Here we collect calculated distance to the site's neighbours, density of states near the Fermi level, substitution energy and change in volume per atom for 8 point defects in crystals that contain selenium. The calculations used HSE06 and were run in the unnamed plane-wave code.

```
crystal	crystal structure	defect	mean distance to neighbours (Å)	DOS within 0.4 eV of the Fermi level (states/eV per atom)	substitution energy (eV)	change in volume (%)
Cu3BiSe4	I-42m	Sn-doped, cell of 32 atoms	2.564	0.3	-1.035	-1.031
In2Ni3Se2	R-3m	S-doped, cell of 28 atoms	2.133	0.3	-0.359	-0.783
Cu2GeSe3	Imm2	Bi-doped, cell of 30 atoms	2.628	0.1	2.123	2.059
PdSe2	Pa-3	In-doped, cell of 24 atoms	2.793	0.4	0.056	3.362
TiSe	NiAs type	Zr-doped, cell of 36 atoms	2.648	0.4	-0.292	1.151
Pd3Se4	I4_1/amd	Te-doped, cell of 28 atoms	2.611	0.3	-0.052	1.279
Nb3Se4	P6_3/m	Te-doped, cell of 42 atoms	2.824	0.3	1.136	1.406
Ti5Se4	I4/m	Te-doped, cell of 27 atoms	2.747	0.5	1.023	1.480
```

The distance to the site's neighbours ranges from 2.133 Å for S-doped In2Ni3Se2 to 2.824 Å for Te-doped Nb3Se4. The change in volume per atom and the distance to the site's neighbours tend to go together in this table: a larger change in volume per atom usually comes with a larger distance to the site's neighbours. Compare Bi-doped Cu2GeSe3 with Te-doped Nb3Se4. Although Bi-doped Cu2GeSe3 has the larger change in volume per atom (2.059 % versus 1.406 %), its distance to the site's neighbours of 2.628 Å is smaller than the 2.824 Å of Te-doped Nb3Se4. Each defect is neutral, and its energy is taken relative to the pure elements with which atoms are exchanged.